**Calculated elastic constant C33 and mean nearest-neighbour distance for crystals of space group P3m1 that contain selenium**

This memo covers 14 crystals of space group P3m1 that contain selenium. For each one the table gives elastic constant C33 and mean nearest-neighbour distance, as calculated with rVV10 in the unnamed plane-wave code.

```
crystal,C33 (GPa),mean nearest-neighbour distance (Å)
Pt4Se3SO4,80.45,2.293
W3MoSe2S6,57.02,2.462
W2Te3Se,52.86,2.708
W4Te7Se,51.73,2.738
Bi5AsTe3Se3,46.96,3.038
Bi5SbTe7Se2,43.88,3.107
Bi5SbTe3Se3,43.75,3.069
Hf2TeSe2S,42.46,2.695
Zr2Te3Se,39.46,2.882
Ga4TeSe3,38.33,2.524
ZrSnSeS3,38.33,2.628
Al4TeSeS2,37.46,2.469
GeSnSeS3,33.67,2.581
Zr2TeSe2S,32.87,2.731
```

Knowing the elastic constant C33 of a crystal here tells you little about its mean nearest-neighbour distance. The largest mean nearest-neighbour distance in the table belongs to Bi5SbTe7Se2, at 3.107 Å, and the smallest to Pt4Se3SO4, at 2.293 Å.